### Computed Poisson's ratio, Fermi velocity and shear modulus for crystals with the Heusler structure that contain molybdenum

Listed below are the Poisson's ratio, Fermi velocity and shear modulus of 9 crystals with the Heusler structure that contain molybdenum. All values are calculated, with PBEsol as the method and VASP as the program.

| crystal | Poisson's ratio | mean Fermi velocity (×10⁵ m/s) | shear modulus (GPa) |
|---|---|---|---|
| Mn2MoSi | 0.30 | 2.31 | 128 |
| AlOs2Mo | 0.32 | 3.58 | 122 |
| RuWMo2 | 0.35 | 3.75 | 97 |
| TaNbMo2 | 0.33 | 8.03 | 92 |
| AlFe2Mo | 0.36 | 1.87 | 74 |
| V2WMo | 0.37 | 6.35 | 71 |
| TiNbMo2 | 0.39 | 5.11 | 50 |
| AlNi2Mo | 0.40 | 3.27 | 49 |
| TiTaMo2 | 0.39 | 5.06 | 49 |

The data do not show any evident connection between the Fermi velocity and the shear modulus. The Fermi velocity ranges from 1.87 ×10⁵ m/s for AlFe2Mo to 8.03 ×10⁵ m/s for TaNbMo2. A distinction can be drawn between the 3 crystals that contain aluminium, with a mean Fermi velocity of 2.91 ×10⁵ m/s, and the rest, with 5.10 ×10⁵ m/s.